The table below lists the maximum zone-centre phonon frequency without LO shift, volume per atom and minimum optical phonon frequency of 8 crystals of space group P4mm that contain sulfur, all calculated with MACE-MPA-0 in MACE.

| crystal | max. phonon at Γ, no LO shift (cm⁻¹) | volume per atom (Å³) | min. optical phonon at Γ (cm⁻¹) |
|---|---|---|---|
| Ta3NbS10 | 490.34 | 34.81 | −94.44 |
| KNbSO2 | 474.31 | 19.54 | 84.18 |
| FeBiSO2 | 462.84 | 16.79 | 106.48 |
| RhBiSO2 | 417.96 | 16.48 | 35.35 |
| Ta3SbS10 | 486.82 | 38.67 | −103.14 |
| LiSnS3 | 348.52 | 24.06 | −90.07 |
| Mg2ZnCdS4 | 300.51 | 18.43 | −64.78 |
| CoBiSO2 | 353.28 | 15.99 | 89.15 |

There is a general tendency here: where the minimum optical phonon frequency is higher, the volume per atom is usually smaller. One exception is KNbSO2 against RhBiSO2: KNbSO2 has the higher minimum optical phonon frequency (84.18 cm⁻¹ against 35.35 cm⁻¹), yet its volume per atom is larger, at 19.54 Å³ compared with 16.48 Å³. Taking only the 4 crystals that contain oxygen, the mean volume per atom is 17.20 Å³. For the others it is 28.99 Å³. The volume per atom ranges from 15.99 Å³ for CoBiSO2 up to 38.67 Å³ for Ta3SbS10. In the table below, any negative phonon frequency should be read as an imaginary one. Such a mode shows that the structure is not stable as it stands.